# Computed lattice parameter c, elastic constant C11, minimum direct gap and electronic permittivity of crystals of the CdI2 type

The table lists the lattice parameter c, elastic constant C11, minimum direct gap and electronic permittivity of 9 crystals of the CdI2 type. All values were calculated with PBE+D3(BJ) in VASP.

```
crystal   c (Å)  C11 (GPa)  minimum direct gap (eV)  electronic relative permittivity
HfO2     4.6330     369.54                     4.92                               4.0
HfS2     5.7555     146.51                     1.80                               9.0
ZrS2     5.7168     137.68                     1.42                              10.1
SnS2     5.7997     125.97                     1.74                               8.1
HfSe2    6.0797     120.30                     1.38                              12.7
MgCl2    5.8484      73.40                     5.57                               2.9
MgBr2    6.2634      61.07                     4.38                               3.4
CdCl2    5.8014      55.52                     3.60                               3.5
MgI2     6.8293      49.62                     3.76                               4.4
```

Where the elastic constant C11 was higher, the lattice parameter c was mostly smaller. An example that did not follow was HfSe2 against CdCl2. The elastic constant C11 was 120.30 GPa for HfSe2 and 55.52 GPa for CdCl2, yet the lattice parameter c of HfSe2 (6.0797 Å) was larger than that of CdCl2 (5.8014 Å). The 3 crystals that contain hafnium had a mean elastic constant C11 of 212.12 GPa, the others one of 83.88 GPa.